## Computed minimum direct gap and ionisation energy of films with (11-20) faces

This table lists minimum direct gap and ionisation energy for 8 films with (11-20) faces. All values were calculated with r2SCAN+rVV10 in the unnamed plane-wave code.

```
crystal            crystal structure             film  minimum direct gap (eV)  ionisation energy (eV)
In2O3(11-20)                    R-3c           11.0 Å                    1.060                   6.893
CdPbTe2(11-20)                  R-3m            9.0 Å                    1.275                   5.002
MgCdS2(11-20)                   P3m1            6.1 Å                    3.024                   6.438
Si5Ge(11-20)                    P3m1  3.9 Å, H-capped                    2.366                   5.198
Si3Ge(11-20)                     R3m  3.9 Å, H-capped                    2.376                   5.180
RbPb2AsBr2(11-20)              P-6m2            8.6 Å                    1.126                   4.207
Zn2AsBr(11-20)                   R3m            6.1 Å                    1.948                   5.661
Si2Ge(11-20)                    P3m1  5.8 Å, H-capped                    1.719                   4.878
```

The ionisation energy ranges from 4.207 eV for RbPb2AsBr2(11-20) to 6.893 eV for In2O3(11-20). In this table, minimum direct gap and ionisation energy show no clear relation.